Electron affinity, band gap and ionisation energy computed for films with (11-20) faces that contain oxygen

For 9 films with (11-20) faces that contain oxygen, the electron affinity, band gap and ionisation energy were calculated at the r2SCAN level using VASP. The results are collected in the following table. Before the calculations, each structure was relaxed using PBEsol.

\begin{tabular}{lrrrrr}
\hline
crystal & crystal structure & film & electron affinity (eV) & band gap (eV) & ionisation energy (eV) \\
\hline
Al2O3(11-20) & R-3 & 9.6 Å & 3.261 & 4.390 & 7.7 \\
Y3Al3Se2O7(11-20) & – & 8 Å, Se at the surface & 4.265 & 3.027 & 7.3 \\
HfTeO(11-20) & P3m1 & 3.5 Å & 3.741 & 2.434 & 6.2 \\
Zn3CdO4(11-20) & P3m1 & 8.2 Å & 4.726 & 1.338 & 6.1 \\
CdO(11-20) & wurtzite & 5.4 Å & 4.773 & 1.179 & 6.0 \\
ZnCdO2(11-20) & – & 8 Å, Cd at the surface & 4.821 & 1.099 & 5.9 \\
CoAgO2(11-20) & R-3m & 5.7 Å & 4.283 & 0.505 & 4.8 \\
KScO2(11-20) & R-3m & 9.6 Å & 0.739 & 3.216 & 4.0 \\
LiNbO2(11-20) & P6\_3/mmc & 5.8 Å & 2.555 & 0.181 & 2.7 \\
\hline
\end{tabular}

The highest ionisation energy in the table belongs to Al2O3(11-20), with 7.7 eV. The lowest belongs to LiNbO2(11-20), with 2.7 eV. Crystals with a higher ionisation energy tend to have a larger band gap as well. Compare Zn3CdO4(11-20) and KScO2(11-20): the ionisation energy is 6.1 eV for Zn3CdO4(11-20) and 4.0 eV for KScO2(11-20), so Zn3CdO4(11-20) has the higher ionisation energy. Its band gap, however, is smaller: 1.338 eV against 3.216 eV.